# Density of states near the Fermi level and mean nearest-neighbour distance of crystals of space group P-6m2

Here you find calculated density of states near the Fermi level and mean nearest-neighbour distance for 14 crystals of space group P-6m2. The method is PBEsol, and the program is VASP 6.6.1.

\begin{tabular}{lrr}
\hline
crystal & DOS within 0.2 eV of the Fermi level (states/eV per atom) & mean nearest-neighbour distance (Å) \\
\hline
LuMg6Sc & 0.871 & 3.1568 \\
LiSc4Pb & 1.547 & 2.9582 \\
Zr4AlPb & 0.831 & 2.8765 \\
Ba2Cu2AsP & 0.160 & 2.7199 \\
InSb2P3 & 0.346 & 2.6494 \\
Na6CS & 0.228 & 2.6429 \\
Sc2GaP3 & 0.237 & 2.6088 \\
NiCuSn2 & 0.374 & 2.5614 \\
TiAl6Co & 0.418 & 2.5034 \\
Cd4P2Se & 0.062 & 2.5000 \\
Al2Co3Ni3 & 1.220 & 2.4688 \\
Co3Pd & 0.987 & 2.4536 \\
Hg3Ge3B2C2 & 0.284 & 2.1892 \\
Ru2Mo3N5 & 0.629 & 2.0924 \\
\hline
\end{tabular}

Plot density of states near the Fermi level against mean nearest-neighbour distance for these crystals. The points show no clear pattern. The mean nearest-neighbour distance is largest for LuMg6Sc (3.1568 Å) and smallest for Ru2Mo3N5 (2.0924 Å).